This table holds calculated values of distance to the site's neighbours, substitution energy and change in volume per atom for 11 point defects in crystals that contain nitrogen. The calculations used SevenNet-l3i5 and were run in SevenNet.

| crystal | crystal structure | defect | mean distance to neighbours (Å) | substitution energy (eV) | change in volume (%) |
|---|---|---|---|---|---|
| In3As2N | P3m1 | O-doped, cell of 24 atoms | 2.561 | −3.091 | 4.9 |
| TiNb3N4 | P-6m2 | Sn-doped, cell of 32 atoms | 2.305 | 4.598 | 1.3 |
| Hf2SN2 | P6_3/mmc | F-doped, cell of 30 atoms | 2.995 | −1.375 | 0.0 |
| Ti8N5 | P-4m2 | C-doped, cell of 26 atoms | 2.143 | 2.471 | 1.0 |
| HfTi2N3 | P2/m | C-doped, cell of 24 atoms | 2.172 | 1.522 | 0.6 |
| SrMg2N2 | P-3m1 | C-doped, cell of 30 atoms | 2.300 | 3.292 | 2.0 |
| Ti4C3N | Pm-3m | F-doped, cell of 32 atoms | 2.292 | −1.466 | 0.4 |
| GaIn3N4 | P3m1 | O-doped, cell of 32 atoms | 2.246 | −2.480 | 0.5 |
| CaGaN | P4/nmm | C-doped, cell of 24 atoms | 1.885 | 3.170 | 1.3 |
| MoN | P6_3mc | Ag-doped, cell of 32 atoms | 2.307 | 3.210 | 1.0 |
| BaCa3Zn2N4 | Amm2 | C-doped, cell of 30 atoms | 1.857 | 2.863 | 1.2 |

Sorting the crystals by substitution energy gives no recognizable pattern in the distance to the site's neighbours. No crystal in the table exceeds the distance to the site's neighbours of F-doped Hf2SN2, and none falls below that of C-doped BaCa3Zn2N4.

All defects are treated as neutral. Their energies refer to exchange of atoms with the pure elements.